# Density of states near the Fermi level, density and volume per atom across crystals of three elements

The table lists the density of states near the Fermi level, density and volume per atom of 19 crystals of three elements, which we calculate with SG4 in VASP. The mean atomic mass follows from the formula alone and is not a result of the calculations.

```
crystal   structure  DOS within 0.2 eV of the Fermi level (states/eV per atom)  density (g/cm³)  mean atomic mass (u)  volume per atom (Å³)
AlInIr6      P4/mmm                                                        1.0            18.42                161.89                14.593
TaCuIr2      P4/mmm                                                        0.2            18.38                157.23                14.202
AlInAu6      P4/mmm                                                        0.3            16.04                165.45                17.129
TaCo2Cu      P4/mmm                                                        0.2            12.57                 90.59                11.969
In2AuPd2       P3m1                                                        0.4            11.26                127.89                18.863
NbCo2Rh      P4/mmm                                                        0.9            10.43                 78.42                12.482
In2Ni3Au     P6/mmm                                                        0.8            10.20                100.45                16.347
TaNb3B4       Pm-3m                                                        0.2             8.75                 62.86                11.923
In2Ni3Ag     P6/mmm                                                        0.8             8.65                 85.60                16.425
Ti3Ru2Mo     P4/mmm                                                        0.7             8.40                 73.62                14.554
Ti3Rh2Mo     P4/mmm                                                        0.7             8.36                 74.23                14.751
Ti3Ni2Mo     P4/mmm                                                        1.2             7.09                 59.49                13.927
V2GeC      P6_3/mmc                                                        0.7             6.72                 46.63                11.530
NbGaO2         R-3m                                                        0.4             6.55                 48.66                12.342
VGaO2          R-3m                                                        0.6             5.92                 38.17                10.706
Ga2SbAs         R3m                                                        0.0             5.47                 84.03                25.501
ScTiN2         R-3m                                                        0.3             4.97                 30.21                10.098
AlCuSe2      Pmn2_1                                                        0.0             4.83                 62.12                21.366
Ca2Ni2O5     P4/mmm                                                        0.7             4.64                 30.84                11.030
```

With 25.501 Å³, Ga2SbAs tops the table in volume per atom, and ScTiN2 comes last with 10.098 Å³. The mean atomic mass and the volume per atom follow a common tendency, with a higher mean atomic mass generally going with a larger volume per atom. TaCuIr2 departs from this trend: its mean atomic mass is higher than that of AlCuSe2 (157.23 u against 62.12 u), yet its volume per atom is smaller (14.202 Å³ against 21.366 Å³). The comparison of AlInIr6 with Ga2SbAs yields another exception. Here AlInIr6 shows the higher mean atomic mass, 161.89 u against 84.03 u, and nonetheless its volume per atom is smaller, 14.593 Å³ against 25.501 Å³.